Calculated maximum atomic spin moment and maximum gap near the Fermi level of point defects in crystals that contain oxygen

Below are 8 point defects in crystals that contain oxygen. Their maximum atomic spin moment and maximum gap near the Fermi level were calculated with PBE+D3. The program was GPAW. Before these calculations, all structures were relaxed with PBE.

```
crystal  crystal structure                        defect  max. spin moment of an atom (μB)  max. gap near the Fermi level (eV)
CdSnO3                 R-3  Sn vacancy, cell of 29 atoms                               0.5                               0.321
GeSnO4              Pmn2_1  Ge vacancy, cell of 23 atoms                               0.4                               0.758
Ba2I2O                Ibam                        25% Te                               0.3                               2.239
MgGa2O4             spinel  Ga vacancy, cell of 27 atoms                               0.3                               2.542
Al3InO6                 R3                       4.17% N                               0.3                               2.019
SiO2                    C2                        25% Ag                               0.2                               3.203
LiAsO3                 R-3                        25% Sn                               0.1                               2.527
CsLiSO4               P6_3    Ba-doped, cell of 28 atoms                               0.1                               3.736
```

A similar maximum gap near the Fermi level does not mean a similar maximum atomic spin moment. The Ga vacancy in MgGa2O4 and LiAsO3 with 25% Sn show this. Their maximum gaps near the Fermi level are 2.542 eV and 2.527 eV, their maximum atomic spin moments 0.3 μB and 0.1 μB. Compare the maximum gap near the Fermi level with the maximum atomic spin moment. Where the maximum gap near the Fermi level is larger, the maximum atomic spin moment tends to be smaller. Not every pair follows the trend. For SiO2 with 25% Ag, the maximum gap near the Fermi level is 3.203 eV and the maximum atomic spin moment is 0.2 μB. For LiAsO3 with 25% Sn, they are 2.527 eV and 0.1 μB. So SiO2 with 25% Ag has the larger maximum gap near the Fermi level but the larger maximum atomic spin moment.